The following density, shear modulus and band gap values were obtained from unnamed-code calculations with PBEsol. The set comprised 15 crystals of space group Pmn2_1.

| crystal | density (g/cm³) | shear modulus (GPa) | band gap (eV) |
|---|---|---|---|
| VWC | 11.948 | 167.12 | 0.0 |
| ZrTiSi2 | 5.095 | 101.88 | 0.0 |
| PdPtSi2 | 10.092 | 75.36 | 0.0 |
| Mn2PtRuP2 | 9.909 | 69.31 | 0.0 |
| YScO3 | 5.284 | 64.27 | 2.2 |
| CoCuGe2 | 8.252 | 57.49 | 0.0 |
| Ge7Sn | 5.372 | 39.59 | 0.0 |
| MgZnO2 | 4.091 | 35.43 | 1.7 |
| Li2CdGeO4 | 4.688 | 34.95 | 2.5 |
| MgCoO2 | 3.965 | 28.15 | 0.0 |
| CdSO4 | 4.703 | 26.42 | 3.3 |
| CaSO4 | 2.953 | 25.62 | 5.9 |
| CuBiPCl | 6.376 | 19.63 | 0.5 |
| HgSO4 | 6.393 | 19.35 | 1.5 |
| PbSO4 | 5.629 | 16.82 | 4.1 |

A larger band gap mostly went together with a lower shear modulus. The trend did not hold for YScO3 compared with MgCoO2. Although YScO3 had the larger band gap (2.2 eV versus 0.0 eV), its shear modulus (64.27 GPa) was higher than that of MgCoO2 (28.15 GPa). The mean shear modulus was 31.38 GPa among the 8 crystals that contain oxygen and 75.77 GPa among the rest. The highest shear modulus in the table belonged to VWC, at 167.12 GPa, and the lowest to PbSO4, at 16.82 GPa.